# Computed formation energy, mean nearest-neighbour distance and maximum zone-centre phonon frequency without LO shift for a set of crystals that contain molybdenum

We calculated the formation energy, mean nearest-neighbour distance and maximum zone-centre phonon frequency without LO shift of 17 crystals that contain molybdenum with PET-MAD-S 1.6+D3(BJ) as implemented in UPET, and the values are collected in the table. The values of mean atomic mass were taken from the formulas and were not part of the computed results.

\begin{tabular}{lrrrrr}
\hline
crystal & structure & formation energy (eV/atom) & mean nearest-neighbour distance (Å) & mean atomic mass (u) & max. phonon at Γ, no LO shift (cm⁻¹) \\
\hline
WMoTe2Se2 & Pmn2\_1 & -0.376 & 2.609 & 115 & 290 \\
Mo2TeSe3 & Pmc2\_1 & -0.630 & 2.554 & 93 & 336 \\
MoTeSe & P-6m2 & -0.507 & 2.624 & 101 & 344 \\
Mo5Te2Se8 & Cm & -0.660 & 2.546 & 91 & 347 \\
W2Mo2TeSe7 & P3m1 & -0.624 & 2.544 & 103 & 352 \\
Mo2TeSe2S & P2\_1/m & -0.706 & 2.491 & 85 & 388 \\
WMoSe3S & Pmn2\_1 & -0.767 & 2.487 & 91 & 410 \\
W2MoSe2S4 & Cm & -0.913 & 2.429 & 83 & 422 \\
Mo3Se2S4 & Cm & -0.960 & 2.430 & 64 & 424 \\
NbReMo2S8 & Pm & -1.029 & 2.401 & 61 & 424 \\
MoSnS4 & I-4 & -0.412 & 2.277 & 57 & 426 \\
NbReMo2S8 & Imm2 & -1.047 & 2.404 & 61 & 440 \\
TaReMo2S8 & Pmm2 & -1.048 & 2.405 & 68 & 441 \\
MoGeP2F4 & Amm2 & -1.219 & 1.894 & 38 & 672 \\
TiMoN2F4 & Amm2 & -2.144 & 1.793 & 31 & 1101 \\
MoGeN2F4 & Amm2 & -1.636 & 1.762 & 34 & 1211 \\
MoSiN2F4 & Amm2 & -2.055 & 1.700 & 29 & 1235 \\
\hline
\end{tabular}

Among these crystals, the maximum zone-centre phonon frequency without LO shift reached its maximum of 1235 cm⁻¹ for MoSiN2F4 and its minimum of 290 cm⁻¹ for WMoTe2Se2. On the whole, the maximum zone-centre phonon frequency without LO shift and the mean nearest-neighbour distance moved in opposite directions: crystals whose maximum zone-centre phonon frequency without LO shift was higher mostly had a smaller mean nearest-neighbour distance. Compared with NbReMo2S8 (Pm), TaReMo2S8 had a higher maximum zone-centre phonon frequency without LO shift (441 cm⁻¹ against 424 cm⁻¹) but a larger mean nearest-neighbour distance (2.405 Å against 2.401 Å), contrary to the trend. Grouping the crystals showed that the 3 that contain nitrogen had an average maximum zone-centre phonon frequency without LO shift of 1182 cm⁻¹, while the remaining ones had an average of 408 cm⁻¹.